# Computed density, volume per atom and density of states near the Fermi level for a set of crystals of three elements

Using HSE06 calculations run in the unnamed plane-wave code, the density, volume per atom and density of states near the Fermi level were determined for 13 crystals of three elements. The results are shown below.

| crystal | density (g/cm³) | volume per atom (Å³) | DOS within 0.2 eV of the Fermi level (states/eV per atom) |
|---|---|---|---|
| Ca2Ti2O5 (P4/mmm) | 3.9 | 12.05 | 0.112 |
| Ba3GaO (Pm-3m) | 5.1 | 32.19 | 0.893 |
| TiNiSi2 (Pmn2_1) | 5.3 | 12.77 | 0.202 |
| TiNbSi (P-62m) | 6.0 | 15.66 | 0.418 |
| NbV5C3 (P31m) | 6.4 | 11.10 | 0.306 |
| SrNi2Ge2 (I4/mmm) | 6.5 | 17.93 | 0.429 |
| NbAlCu2 (P4/mmm) | 7.3 | 13.99 | 0.441 |
| GaNi4Ge3 (Im-3m) | 8.8 | 12.31 | 0.240 |
| TaVSi (P4/nmm) | 9.4 | 15.35 | 0.513 |
| NiRuGe (P4/nmm) | 9.8 | 13.09 | 0.160 |
| MgScAu2 (Heusler) | 10.4 | 18.52 | 0.417 |
| ZrTaN (P4/nmm) | 11.0 | 14.36 | 0.329 |
| Ti2TaW5 (I4/mmm) | 15.5 | 16.02 | 0.923 |

The density of states near the Fermi level and the volume per atom broadly rise together. Where the density of states near the Fermi level is higher, the volume per atom is usually larger too. The trend does not hold for every pair. For TaVSi the density of states near the Fermi level is 0.513 states/eV per atom, higher than the 0.417 states/eV per atom of MgScAu2, but the volume per atom of TaVSi is 15.35 Å³, which is smaller than the 18.52 Å³ found for MgScAu2. Likewise, NbV5C3 does not follow the tendency when set beside NiRuGe. Its density of states near the Fermi level of 0.306 states/eV per atom is higher than the 0.160 states/eV per atom of NiRuGe, while its volume per atom, at 11.10 Å³, is smaller than the 13.09 Å³ of NiRuGe. Averaged over the 3 crystals that contain tantalum, the density of states near the Fermi level is 0.588 states/eV per atom, compared with 0.362 states/eV per atom for the others. Of the crystals listed, Ti2TaW5 has the highest density of states near the Fermi level (0.923 states/eV per atom), while the lowest density of states near the Fermi level belongs to Ca2Ti2O5 (0.112 states/eV per atom).